Calculated lattice thermal conductivity at 300 K and Young's modulus for crystals that contain strontium

Below are lattice thermal conductivity at 300 K and Young's modulus for 6 crystals that contain strontium. All numbers come from PBEsol calculations run in VASP.

```
crystal           lattice thermal conductivity at 300 K (W/(m K))  Young's modulus (GPa)
SrBr2 (fluorite)                                                2                   30.4
Sr2AsBr (R-3m)                                                  2                   46.5
Sr2BrN (R-3m)                                                   3                   75.3
Sr2CaSe3 (P-3m1)                                                8                   75.4
Sr2ZnN2 (I4/mmm)                                                7                   95.8
SrO (rock salt)                                                12                  148.3
```

Broadly, where the Young's modulus is higher, the lattice thermal conductivity at 300 K is higher too. Compare Sr2ZnN2 with Sr2CaSe3. The Young's modulus of Sr2ZnN2 is 95.8 GPa, that of Sr2CaSe3 75.4 GPa, and yet the lattice thermal conductivity at 300 K of Sr2ZnN2 (7 W/(m K)) is lower than that of Sr2CaSe3 (8 W/(m K)).

At 148.3 GPa, the Young's modulus of SrO is the highest in the set, while SrBr2 sits at the bottom with 30.4 GPa. Mean Young's modulus: 50.7 GPa for the 3 crystals that contain bromine, 106.5 GPa for all others.